**Films that contain tin with their computed electron affinity, ionisation energy and band gap**

The table below lists the electron affinity, ionisation energy and band gap of 11 films that contain tin. All values were calculated with LAK in VASP. The crystal structures were relaxed beforehand with PBEsol, a different method from the one used for the values here.

| crystal | crystal structure | film | electron affinity (eV) | ionisation energy (eV) | band gap (eV) |
|---|---|---|---|---|---|
| Sn3Te2Se(10-10) | P-3m1 | 15.1 Å | 3.87 | 4.1 | 0.214 |
| Ge2SnS3(11-20) | P3m1 | 5.8 Å | 3.79 | 4.4 | 0.622 |
| Si5Sn(010) | Imm2 | 5.9 Å, H-capped | 2.95 | 4.6 | 1.600 |
| SnSe(110) | – | 8 Å, Se at the surface | 3.61 | 4.6 | 0.978 |
| SnPbSe2(110) | – | 9 Å, Sn at the surface | 3.82 | 5.0 | 1.196 |
| Si3Sn(11-20) | P3m1 | 6.0 Å, H-capped | 2.77 | 5.3 | 2.578 |
| SnF2(111) | fluorite | 13.4 Å | 1.84 | 5.7 | 3.826 |
| Ge2SnO6(001) | C2/c | 5.3 Å | 5.35 | 7.1 | 1.780 |
| SnO2(0001) | P3_221 | 10.4 Å | 5.38 | 7.7 | 2.296 |
| CdSnO3(001) | C2/m | 7.0 Å | 6.26 | 8.0 | 1.759 |
| SnSiO4(010) | Pc | 10.7 Å | 4.99 | 8.4 | 3.388 |

The band gap spans a range from 0.214 eV for Sn3Te2Se(10-10) up to 3.826 eV for SnF2(111), which mark the smallest and largest values in the set. Crystals with a larger band gap tend to have a higher ionisation energy as well, though the trend has exceptions. Si3Sn(11-20) runs against this trend. Its band gap is larger than that of CdSnO3(001) (2.578 eV against 1.759 eV), yet its ionisation energy is lower (5.3 eV against 8.0 eV). If you separate out the 3 crystals that contain selenium, their mean band gap comes to 0.796 eV. The remaining crystals have a mean of 2.231 eV.